**Minimum optical phonon frequency, density, volume per atom and maximum zone-centre phonon frequency without LO shift of crystals of space group I4/mmm**

The following table holds calculated minimum optical phonon frequency, density, volume per atom and maximum zone-centre phonon frequency without LO shift for 13 crystals of space group I4/mmm. We run all calculations with PET-MAD-S 1.6 in UPET 0.3.1.

| crystal | min. optical phonon at Γ (cm⁻¹) | density (g/cm³) | volume per atom (Å³) | max. phonon at Γ, no LO shift (cm⁻¹) |
|---|---|---|---|---|
| VSi2 | 341.45 | 4.796 | 12.36 | 423.37 |
| WMo2 | 138.25 | 13.099 | 15.88 | 239.59 |
| PdIr2 | 121.68 | 18.815 | 14.44 | 188.96 |
| Y2Sc3N5 | 119.75 | 4.971 | 12.79 | 637.79 |
| Zr2HfN3 | 116.91 | 9.301 | 11.99 | 490.61 |
| LaPd2Si2 | 101.81 | 7.453 | 18.18 | 302.52 |
| Zr3Ag | 88.46 | 7.464 | 21.22 | 198.17 |
| Hf3Nb2C5 | 86.46 | 10.912 | 11.89 | 630.62 |
| LaPd2Ge2 | 66.59 | 8.564 | 19.27 | 208.33 |
| Cd4PbS5 | 38.62 | 6.300 | 21.54 | 285.44 |
| K2Na3I5 | 23.92 | 3.437 | 37.76 | 165.21 |
| Cs2BaSnBr2Cl4 | −45.07 | 3.373 | 40.54 | 248.32 |
| Sr2CaCl6 | −68.75 | 2.716 | 29.08 | 289.72 |

Most crystals that have a larger volume per atom show a lower minimum optical phonon frequency. The tendency does not hold for WMo2 and Hf3Nb2C5. With 15.88 Å³ against 11.89 Å³, WMo2 has the larger volume per atom, yet its minimum optical phonon frequency (138.25 cm⁻¹) is higher than that of Hf3Nb2C5 (86.46 cm⁻¹). Cs2BaSnBr2Cl4 shows the largest volume per atom in the table, at 40.54 Å³, while Hf3Nb2C5 has the smallest, at 11.89 Å³.

Negative frequencies in the table mark imaginary modes. When one appears, the structure is not stable as given.